# Comparison of crystals of three elements by mean nearest-neighbour distance, density and Poisson's ratio

Calculated values of mean nearest-neighbour distance, density and Poisson's ratio for 9 crystals of three elements are collected in the table. All calculations used SOGGA and were run in VASP 6.6.1.

```
crystal  structure  mean nearest-neighbour distance (Å)  density (g/cm³)  Poisson's ratio
AgInTe2      I-42d                                 2.75              6.1             0.36
CuSi2P3       Imm2                                 2.22              3.4             0.29
Y3AlO6          R3                                 2.03              5.2             0.30
CaCuBi      P6_3mc                                 2.81              7.6             0.23
Hg2SeS          Cm                                 2.57              7.9             0.38
CaCuBi        Pnma                                 2.83              7.6             0.26
Ga6As5N       P31m                                 2.23              5.6             0.27
AgSi2P3         Cm                                 2.25              3.8             0.32
LaLuO3       P-6m2                                 2.28              6.2             0.34
```

Ranked by mean nearest-neighbour distance, the crystals show no orderly sequence in Poisson's ratio. Hg2SeS has the highest Poisson's ratio in the table, at 0.38, and CaCuBi (P6_3mc) the lowest, at 0.23.